## Films that contain platinum: mean nearest-neighbour distance, surface energy and work function from calculation

Listed here are 6 films that contain platinum together with their mean nearest-neighbour distance, surface energy and work function, which were obtained from r2SCAN+SOC calculations in the unnamed plane-wave code.

```json
[
  {"crystal": "Pt3Ru2(10-11)", "crystal structure": "R-3m", "film": "9.4 Å", "mean nearest-neighbour distance (Å)": 2.6304, "surface energy (J/m²)": 2.4, "work function (eV)": 5.1},
  {"crystal": "PdPtSi2(010)", "crystal structure": "Pmc2_1", "film": "12.0 Å", "mean nearest-neighbour distance (Å)": 2.3947, "surface energy (J/m²)": 2.1, "work function (eV)": 4.8},
  {"crystal": "Mg2TaPt3(110)", "crystal structure": "P4/mmm", "film": "8.1 Å", "mean nearest-neighbour distance (Å)": 2.7072, "surface energy (J/m²)": 1.9, "work function (eV)": 4.5},
  {"crystal": "AgPtBi2(11-20)", "crystal structure": "P-3m1", "film": "8.9 Å", "mean nearest-neighbour distance (Å)": 2.7813, "surface energy (J/m²)": 0.6, "work function (eV)": 4.4},
  {"crystal": "Mg2PtSn(11-20)", "crystal structure": "P6_3/mmc", "film": "11.5 Å", "mean nearest-neighbour distance (Å)": 2.6835, "surface energy (J/m²)": 0.9, "work function (eV)": 4.2},
  {"crystal": "Mg2Pt(101)", "crystal structure": "I4/mcm", "film": "6.3 Å", "mean nearest-neighbour distance (Å)": 2.6107, "surface energy (J/m²)": 1.2, "work function (eV)": 3.9}
]
```

At the upper end of the range of surface energy lies Pt3Ru2(10-11) with 2.4 J/m², and at the lower end AgPtBi2(11-20) with 0.6 J/m². In most cases, a higher surface energy goes together with a larger work function. Compared with AgPtBi2(11-20), Mg2Pt(101) has a higher surface energy (1.2 J/m² vs. 0.6 J/m²) and still a smaller work function (3.9 eV vs. 4.4 eV), contrary to the trend.